Listed below are 15 point defects in crystals that contain niobium with their change in volume per atom and distance to the site's neighbours. All values were computed with MACE-MPA-0 using MACE 0.3.16.

| crystal | crystal structure | defect | change in volume (%) | mean distance to neighbours (Å) |
|---|---|---|---|---|
| Nb6SnPb | Pm-3 | In-doped, cell of 32 atoms | 0.09 | 2.9983 |
| TaNbW2 | P2/m | 25% Zr | 1.25 | 2.8467 |
| Sr2TiNbO6 | I4/m | La-doped, cell of 30 atoms | −0.07 | 2.8117 |
| NbGe2 | P6_222 | 16.7% Ta | −0.13 | 2.7995 |
| Ti2NbVSi8 | Pmm2 | 12.5% Ge | 1.83 | 2.6374 |
| Ba2TiNbO6 | P4/mmm | 8.33% Cl | 5.23 | 2.4423 |
| TaNbC2 | P-3m1 | 11.1% Zr | 0.79 | 2.2939 |
| ZrTiNbN3 | I4mm | Mn-doped, cell of 30 atoms | 0.60 | 2.2687 |
| Hf3Nb5N8 | Pmm2 | C-doped, cell of 32 atoms | 0.39 | 2.2317 |
| Nb4C3N | P-6m2 | 8.33% W | −1.23 | 2.2287 |
| Nb2CO | P-62m | 5.56% Hf | 0.60 | 2.2056 |
| NbMnC | Pnc2 | B-doped, cell of 24 atoms | 0.46 | 2.1672 |
| Ta2NbN3 | P-6 | C-doped, cell of 36 atoms | 0.39 | 2.1447 |
| Ti2NbN3 | P-3m1 | C-doped, cell of 24 atoms | 0.13 | 2.1159 |
| K2TaNbO6 | Fm-3m | Mo-doped, cell of 40 atoms | −0.16 | 1.9984 |

The data give no clear trend of change in volume per atom with distance to the site's neighbours. The 5 crystals that contain nitrogen have a mean distance to the site's neighbours of 2.1979 Å, against 2.5201 Å for the others.